Memo on maximum shift of a host atom, outward shift of the neighbours and maximum gap near the Fermi level of point defects in crystals that contain carbon

I ran GFN1-xTB calculations in tblite for 14 point defects in crystals that contain carbon and collected their maximum shift of a host atom, outward shift of the neighbours and maximum gap near the Fermi level in the table below.

```
crystal   crystal structure                                                                         defect  max. shift of a host atom (Å)  mean outward shift of neighbours (Å)  max. gap near the Fermi level (eV)
SiC3                    R3m  C-on-Si antisite, −0.75% biaxial strain in the (0001) plane, cell of 28 atoms                           0.21                                  −0.2                               2.293
ZrSi5C6                  R3                                      C vacancy (site 4 of 4), cell of 23 atoms                           0.16                                   0.0                               0.717
TiSi4C5                  Cm                               C-on-Si antisite (site 4 of 4), cell of 30 atoms                           0.31                                  −0.3                               0.855
GeC                   P-6m2                                                   Ge vacancy, cell of 35 atoms                           0.23                                   0.2                               0.506
Si4SnC5                  Cm                                      C vacancy (site 3 of 5), cell of 29 atoms                           0.29                                  −0.2                               0.561
Si5SnC6                  Cm                                      C vacancy (site 5 of 6), cell of 23 atoms                           0.33                                  −0.1                               0.442
SiC4                    R3m                                      C vacancy (site 4 of 8), cell of 39 atoms                           0.21                                   0.2                               0.469
Si3Ge2C5               P3m1                               C-on-Ge antisite (site 1 of 2), cell of 40 atoms                           0.35                                  −0.3                               1.999
GeC3                  P-4m2                                                   Ge vacancy, cell of 31 atoms                           0.53                                  −0.3                               1.881
GeSiC2                P-4m2                                            Ge-on-Si antisite, cell of 32 atoms                           0.07                                   0.1                               2.317
Si4PbC5                 R3m                                     Si vacancy (site 2 of 4), cell of 29 atoms                           2.28                                  −0.8                               1.226
Si7SnC8                  Pm                                     Si vacancy (site 5 of 7), cell of 31 atoms                           0.75                                   0.4                               2.007
Si3SnC4               P-43m                                             C-on-Si antisite, cell of 32 atoms                           0.29                                  −0.3                               1.956
SiC                wurtzite          C vacancy, +1.5% biaxial strain in the (0001) plane, cell of 35 atoms                           0.20                                  −0.1                               1.040
```

There is no consistent pattern linking outward shift of the neighbours to maximum gap near the Fermi level among these entries.